Below are density of states near the Fermi level, lattice parameter c and shear modulus for 6 crystals of space group Pmm2 that contain carbon. The values were computed with r2SCAN, using the unnamed code.

| crystal | DOS within 0.2 eV of the Fermi level (states/eV per atom) | c (Å) | shear modulus (GPa) |
|---|---|---|---|
| TaW2MoC4 | 0.34 | 5.1006 | 238.28 |
| RuW2MoC4 | 0.37 | 5.0201 | 248.68 |
| VW2MoC4 | 0.39 | 5.0074 | 228.20 |
| TaNbCN | 0.52 | 5.1794 | 191.17 |
| TiWC2 | 0.70 | 5.1663 | 134.48 |
| VWC2 | 0.72 | 4.9649 | 195.64 |

The table shows a tendency toward a lower density of states near the Fermi level in crystals with a higher shear modulus. Compare RuW2MoC4 and TaW2MoC4: shear modulus 248.68 GPa against 238.28 GPa, density of states near the Fermi level 0.37 states/eV per atom against 0.34 states/eV per atom. Here the higher shear modulus comes with a density of states near the Fermi level that is higher. Of the crystals listed, 3 contain molybdenum. Their mean shear modulus is 238.39 GPa, against 173.76 GPa for the others. Of the crystals listed, RuW2MoC4 has the highest shear modulus and TiWC2 the lowest.